Each of the 18 point defects in crystals that contain nickel in the table has its outward shift of the neighbours and maximum shift of a host atom listed, as calculated with PBEsol in Quantum ESPRESSO.

| crystal | crystal structure | defect | mean outward shift of neighbours (Å) | max. shift of a host atom (Å) |
|---|---|---|---|---|
| NiCuPt | half-Heusler | Pt vacancy, cell of 23 atoms | -0.8 | 0.77 |
| KNiF3 | cubic perovskite | Ni vacancy, cell of 39 atoms | 0.2 | 0.18 |
| CdNiO2 | R-3m | Ni vacancy, cell of 31 atoms | 0.2 | 0.18 |
| TiNiGe | Pnma | Ni vacancy, cell of 23 atoms | 0.0 | 0.16 |
| NiMoSi | half-Heusler | Si vacancy, cell of 23 atoms | 0.1 | 0.13 |
| TiBeNi2 | P4/mmm | Ni-on-Ti antisite, cell of 32 atoms | -0.1 | 0.12 |
| BaSrNiAsO6 | F-43m | Ba vacancy, cell of 39 atoms | 0.1 | 0.10 |
| NiSe | NiAs type | Ni-on-Se antisite, cell of 32 atoms | 0.0 | 0.10 |
| Ti2Ni | antifluorite | Ni vacancy, cell of 23 atoms | -0.1 | 0.09 |
| LaMgNi4 | F-43m | Mg-on-Ni antisite, cell of 24 atoms | 0.1 | 0.08 |
| CoNiSi4 | P4/mmm | Ni-on-Si antisite, cell of 24 atoms | 0.0 | 0.06 |
| NiPt | P4/mmm | Pt-on-Ni antisite, cell of 32 atoms | 0.0 | 0.05 |
| MnNiSb | half-Heusler | Sb vacancy, cell of 23 atoms | 0.0 | 0.03 |
| HfTi3Ni4Si4 | P-43m | Ni-on-Ti antisite, cell of 24 atoms | 0.0 | 0.03 |
| CoNiCu | I4mm | Ni-on-Co antisite, cell of 27 atoms | 0.0 | 0.03 |
| Co3NiSi8 | Cmmm | Ni-on-Co antisite (site 2 of 2), cell of 24 atoms | 0.0 | 0.03 |
| MnFeCo3Ni3 | R-3m | Co-on-Fe antisite, cell of 32 atoms | 0.0 | 0.02 |
| FeNi2Pd | P4/mmm | Ni-on-Fe antisite, cell of 32 atoms | 0.0 | 0.01 |

We see no clear relation between the outward shift of the neighbours and the maximum shift of a host atom here. The Pt vacancy in NiCuPt tops the table in maximum shift of a host atom with 0.77 Å, while the Ni-on-Fe antisite in FeNi2Pd comes last with 0.01 Å.